Here we look at 17 crystals of two elements. For each one, the maximum atomic spin moment and density of states near the Fermi level were computed with WC, using FLEUR MaX-R8.1, and the results are collected in the table. The structures used here were relaxed beforehand with PBEsol, another method.

| crystal | structure | max. spin moment of an atom (μB) | DOS within 0.2 eV of the Fermi level (states/eV per atom) |
|---|---|---|---|
| FeSi | P6_3/mmc | 1.363 | 1.09 |
| Co3Pt2 | P-3m1 | 1.865 | 0.96 |
| Fe2N | P-31m | 1.343 | 1.05 |
| FeNi5 | Pmmm | 2.638 | 1.13 |
| GdNi5 | P6/mmm | 6.911 | 1.18 |
| Fe5Co3 | Im-3m | 2.677 | 0.51 |
| VPt3 | I4/mmm | 0.460 | 0.93 |
| Fe3Pt | R-3m | 2.738 | 0.94 |
| MnSi | P2_13 | 0.943 | 0.66 |
| NbFe2 | cubic Laves | 0.963 | 1.34 |
| GdRh5 | P6/mmm | 6.938 | 1.24 |
| HfCo2 | cubic Laves | 0.000 | 1.33 |
| Fe2Ni | CdI2 type | 2.392 | 1.15 |
| NiCu | R-3m | 0.000 | 0.86 |
| EuB6 | Pm-3m | 6.580 | 0.79 |
| Ni3Ru5 | Im-3m | 0.400 | 1.31 |
| Ni7Pd | C2/m | 0.703 | 1.60 |

Plotting density of states near the Fermi level against maximum atomic spin moment for these crystals would give no clear trend. For FeNi5, the maximum atomic spin moment is 2.638 μB and the density of states near the Fermi level is 1.13 states/eV per atom. For Fe5Co3, the maximum atomic spin moment is 2.677 μB, close to that of FeNi5, but the density of states near the Fermi level is 0.51 states/eV per atom.